Here, 10 crystals that contain vanadium are listed with their formation energy, volume per atom and maximum atomic spin moment. Each value was computed with PBE in VASP.

```
crystal     structure  formation energy (eV/atom)  volume per atom (Å³)  max. spin moment of an atom (μB)
Ta3V2Rh5B5       Pmmn                      -0.508                  11.9                              0.00
V9Ni2P4        P4/mbm                      -0.611                  12.7                              0.00
La2V6Co11        R-3m                      -0.011                  13.7                              1.67
TaV3Pd2C        Fd-3m                      -0.187                  13.9                              0.00
VMn2Si12         C2/c                      -0.019                  14.1                              0.61
V3Rh4Ge6       I4/mmm                      -0.143                  15.6                              0.73
ZrV4Ni5Sn5        R3m                      -0.170                  17.3                              1.12
V2AlSn2          Cmce                      -0.123                  17.9                              0.00
VCu6Sn6          Cmmm                       0.130                  18.3                              2.40
Hf9V3WAs     P6_3/mmc                      -0.189                  19.7                              0.00
```

- The 3 crystals that contain tin have a mean maximum atomic spin moment of 1.17 μB. The other crystals have a mean maximum atomic spin moment of 0.43 μB.
- In most cases, a larger maximum atomic spin moment goes with a higher formation energy.
- One exception can be seen when ZrV4Ni5Sn5 is compared with VMn2Si12. ZrV4Ni5Sn5 has the larger maximum atomic spin moment, 1.12 μB against 0.61 μB. But its formation energy is lower, -0.170 eV/atom against -0.019 eV/atom.

With PBE, volumes tend to be slightly too large. The densities then tend to be slightly too small.